This table covers 6 sheets that contain tellurium. It gives their density of states near the Fermi level and work function, calculated with LDA. The program was GPAW. Structures: relaxed first with PBE+D3(BJ), a separate method.

```
crystal              form  DOS within 0.2 eV of the Fermi level (states/eV per atom)  work function (eV)
ZrHf2Te3Se3  single layer                                                       0.20               5.136
ZrTe2            2 layers                                                       0.33               5.174
ZrTi2SnTe8       3 layers                                                       0.46               5.161
TiTe2            3 layers                                                       0.47               5.049
SiTe2            2 layers                                                       0.48               5.043
ZrMoTe2Se2       2 layers                                                       0.50               5.010
```

Of all entries, ZrTe2 has the largest work function: 5.174 eV. At the other end is ZrMoTe2Se2, with 5.010 eV. The work function and the density of states near the Fermi level tend to move in opposite directions. A larger work function usually comes with a lower density of states near the Fermi level. Not every pair fits. For ZrTe2 the work function is 5.174 eV and the density of states near the Fermi level is 0.33 states/eV per atom. For ZrHf2Te3Se3 they are 5.136 eV and 0.20 states/eV per atom. The density of states near the Fermi level of ZrTe2 is higher, although its work function is larger.